# Computed longitudinal speed of sound, Young's modulus and elastic constant C12 for crystals that contain beryllium

So we have 14 crystals that contain beryllium. For each, the table shows the longitudinal speed of sound, Young's modulus and elastic constant C12, calculated with SevenNet-l3i5. The code was SevenNet.

```
crystal,structure,longitudinal speed of sound (km/s),Young's modulus (GPa),C12 (GPa)
MgBePb2As4,I-4,3.4,33.38,42.0
Be2Cd3Te5,R3m,3.3,38.71,30.1
BeCd2Se2S,I-4m2,4.1,51.63,28.1
MgBeGe2As4,I-4,4.4,52.98,49.0
Be3CdTe4,P-43m,3.8,56.14,34.3
Be2Hg2SeS3,P3m1,3.9,56.83,42.2
Na2BeO2,I4/mmm,6.0,58.74,17.1
NaBeAs,P6_3/mmc,4.9,61.67,42.1
MgBeSi2As4,I-4,5.1,65.65,53.4
KBe2BCl2O3,R32,6.6,74.49,42.3
KBe2BH2O3,R32,7.7,89.04,65.2
ZnBeS2,I-42d,6.2,99.64,62.9
BeSe,zinc blende,5.7,108.05,60.4
LiBeCuIr,F-43m,5.1,156.38,172.7
```

The longitudinal speed of sound runs from 3.3 km/s for Be2Cd3Te5 up to 7.7 km/s for KBe2BH2O3. Put the Young's modulus next to the longitudinal speed of sound. Mostly, when one goes up, so does the other. But look at LiBeCuIr and KBe2BCl2O3. LiBeCuIr has the higher Young's modulus, 156.38 GPa against 74.49 GPa. Yet its longitudinal speed of sound is lower: 5.1 km/s against 6.6 km/s. There are 3 crystals here that contain oxygen. On average their longitudinal speed of sound is 6.8 km/s, against 4.5 km/s for the remaining ones.

Calculations like these do not show if all these crystals can be made. Some of them exist only on paper.